**Poisson's ratio, elastic constant C12 and density of crystals that contain oxygen**

All values in the table are calculated results: the Poisson's ratio, elastic constant C12 and density of 12 crystals that contain oxygen, obtained with PET-MAD-S 1.6+D3(BJ) in UPET.

```
crystal,structure,Poisson's ratio,C12 (GPa),density (g/cm³)
WMoO4,P-6m2,0.222,126.38,8.2
TaAgO3,Fd-3m,0.291,94.06,8.0
SrHfO3,cubic perovskite,0.237,68.70,7.5
AgPO3,Fd-3m,0.306,175.00,6.5
Ba3WO6,R-3,0.376,70.43,6.3
Al3Ga3WO12,R3,0.302,145.57,6.2
SnSiO4,P-42_1m,0.260,182.70,6.0
MgSnO3,R-3,0.269,131.47,5.7
CaAlBiO,P6_3mc,0.253,40.01,5.5
TiSnO3,P4mm,0.246,78.96,5.5
MgGeO3,R-3,0.256,142.34,5.0
TiO2,Pa-3,0.309,170.57,4.7
```

We looked for a link between the elastic constant C12 and the density, but in this table there is no clear one.